# The outward shift of the neighbours and maximum shift of a host atom of point defects in crystals that contain silicon

Below are calculated values of the outward shift of the neighbours and maximum shift of a host atom for 13 point defects in crystals that contain silicon. The method is PBEsol, and the program is VASP 6.6.1.

```
crystal	crystal structure	defect	mean outward shift of neighbours (Å)	max. shift of a host atom (Å)
HfTiNb2Si4	R3m	Hf vacancy, cell of 31 atoms	-0.21	0.216
Co3NiSi8	Pmmm	Co vacancy (site 1 of 2), cell of 23 atoms	-0.07	0.107
WSiC2	P3m1	W vacancy, cell of 35 atoms	0.17	0.746
SnSiO4	Cmmm	Sn vacancy, +1.5% biaxial strain in the (001) plane, cell of 23 atoms	0.12	0.360
NaCaSiHO4	P2_1	O vacancy (site 1 of 4), cell of 31 atoms	-0.14	0.266
WSiGe	Cmmm	Si-on-W antisite (next to 4 Ge and 6 Si), cell of 36 atoms	0.04	0.055
TiSi2	Cmcm	Ti vacancy, cell of 29 atoms	-0.09	0.173
TiPd2WSi4	P4/mmm	Pd-on-W antisite, cell of 32 atoms	0.00	0.053
Sr5Si3	I4/mcm	Si vacancy (8-fold site), cell of 31 atoms	0.10	0.155
ZrCo2Si2	I4/mmm	Co vacancy, cell of 24 atoms	-0.25	0.253
Si4GeC3	P-4m2	Si vacancy (next to 4 C), cell of 31 atoms	0.17	0.188
BeSiN2	Pna2_1	Be-on-Si antisite, cell of 32 atoms	0.01	0.046
NiPdSi4	R-3m	Ni-on-Si antisite (10-fold site), cell of 24 atoms	-0.04	0.165
```

In this table, the maximum shift of a host atom and the outward shift of the neighbours show no clear relation.